Computed values: density of states near the Fermi level and distance to the site's neighbours of phosphorus-doped crystals

The table covers 10 phosphorus-doped crystals. Its columns give the density of states near the Fermi level and distance to the site's neighbours, computed with r2SCAN in the unnamed code.

| crystal | crystal structure | defect | DOS within 0.4 eV of the Fermi level (states/eV per atom) | mean distance to neighbours (Å) |
|---|---|---|---|---|
| CuSn3O4 | – | P-doped, sheet, cell of 32 atoms | 0.32 | 2.5784 |
| V5S4 | I4/m | P-doped, cell of 27 atoms | 0.59 | 2.4047 |
| Si3Ge3SnC | Pmm2 | P-doped, cell of 32 atoms | 0.12 | 2.3937 |
| SrCaRu2O6 | Amm2 | P-doped, cell of 30 atoms | 0.63 | 2.0214 |
| CoPtO2 | R-3m | P-doped, cell of 28 atoms | 0.35 | 2.0613 |
| VSiC2 | P3m1 | P-doped, cell of 48 atoms | 0.35 | 1.8328 |
| Ti2C | R-3m | P-doped, cell of 36 atoms | 0.65 | 2.3227 |
| ScB2 | P6/mmm | P-doped, cell of 24 atoms | 0.27 | 1.9439 |
| RuB2 | Pmmn | P-doped, cell of 24 atoms | 0.26 | 2.0412 |
| AlB2 | P6/mmm | P-doped, cell of 72 atoms | 0.13 | 1.8572 |

Do not look for a pattern between distance to the site's neighbours and density of states near the Fermi level here. The table shows none.